# Computed values: Debye temperature and bulk modulus of crystals that contain zinc

In this example, UPET 0.3.1 and PET-OMat-S were used to calculate the Debye temperature and bulk modulus for 16 crystals that contain zinc, and the results are collected in the table below.

| crystal | elastic Debye temperature (K) | bulk modulus (GPa) |
|---|---|---|
| Y2ZnP2Br2 (R3m) | 187 | 34.5 |
| Zn2CdHgTe4 (I-4) | 176 | 37.9 |
| Ca2ZnPt (Amm2) | 217 | 44.2 |
| Mg2Zn2TeSe3 (Fmm2) | 241 | 46.4 |
| MgZnCd2Se4 (Pm) | 211 | 46.5 |
| MgZnSe2 (Pmc2_1) | 253 | 49.5 |
| Mg2Zn5CdSe8 (R3m) | 246 | 50.5 |
| ZnWSe4 (Pnc2) | 223 | 54.1 |
| Zn3Ga3SbAs2S3 (Cm) | 313 | 57.5 |
| TiZnCu2Se2S2 (Aem2) | 232 | 64.8 |
| Zn3PtTeSe3 (P4/mmm) | 248 | 74.9 |
| Zn2Cr3AlS8 (R-3m) | 408 | 85.8 |
| ZnAg3 (Cmmm) | 201 | 86.4 |
| ScZnCu (Cmcm) | 332 | 89.1 |
| Zn4Ni3Cu (I4/mmm) | 369 | 139.8 |
| ZnNiPt2 (C2/m) | 293 | 189.5 |

- Looking down the column, ZnNiPt2 has the highest bulk modulus in the table (189.5 GPa), while Y2ZnP2Br2 has the lowest (34.5 GPa).
- One trend stands out: when the bulk modulus is higher, the Debye temperature is in most cases higher too.
- Not every pair follows it. Compare ZnAg3 and MgZnSe2: the bulk modulus of ZnAg3 is 86.4 GPa, that of MgZnSe2 is 49.5 GPa, but for the Debye temperature we find 201 K for ZnAg3 and 253 K for MgZnSe2, so the Debye temperature of ZnAg3 is lower.
- Another counterexample comes from ZnNiPt2 and Zn2Cr3AlS8. If you look at the bulk modulus, ZnNiPt2 has the higher value (189.5 GPa against 85.8 GPa). Now look at the Debye temperature. Here ZnNiPt2 has 293 K and Zn2Cr3AlS8 has 408 K, so the Debye temperature of ZnNiPt2 is lower than that of Zn2Cr3AlS8.
- Two crystals, Zn2Cr3AlS8 and ZnAg3, have nearly equal bulk modulus (85.8 GPa, 86.4 GPa). Their Debye temperature, on the other hand, is clearly different: 408 K compared with 201 K.
- On average, the bulk modulus is 102.9 GPa for the 3 crystals that contain platinum and 64.8 GPa for the remaining ones.